The table lists the density of states near the Fermi level and mean nearest-neighbour distance of 10 films with (010) faces, calculated with PBE in VASP.

| crystal | crystal structure | film | DOS within 0.2 eV of the Fermi level (states/eV per atom) | mean nearest-neighbour distance (Å) |
|---|---|---|---|---|
| CoNiB2(010) | Amm2 | 5.8 Å | 0.688 | 1.909 |
| MgCu2O3(010) | Pmmn | 9.5 Å | 0.421 | 1.966 |
| Zr3TiN2(010) | Amm2 | 15.4 Å | 0.779 | 2.183 |
| Zr2HfCN2(010) | Immm | 6.9 Å | 0.234 | 2.235 |
| Ni2SiGe(010) | P2_1/m | 6.9 Å | 0.450 | 2.288 |
| CoAuSi2(010) | Pmc2_1 | 12.0 Å | 0.582 | 2.334 |
| NiPdSiGe(010) | Pmn2_1 | 17.1 Å | 0.419 | 2.386 |
| TiPtGe2(010) | Pmc2_1 | 6.5 Å | 0.713 | 2.528 |
| NiSb2(010) | Pnnm | 15.9 Å | 0.504 | 2.530 |
| Ga3Sn(010) | Cm | 10.5 Å | 0.245 | 2.591 |

Mean nearest-neighbour distance and density of states near the Fermi level appear unrelated in these data. Range of the mean nearest-neighbour distance: from 1.909 Å for CoNiB2(010) to 2.591 Å for Ga3Sn(010).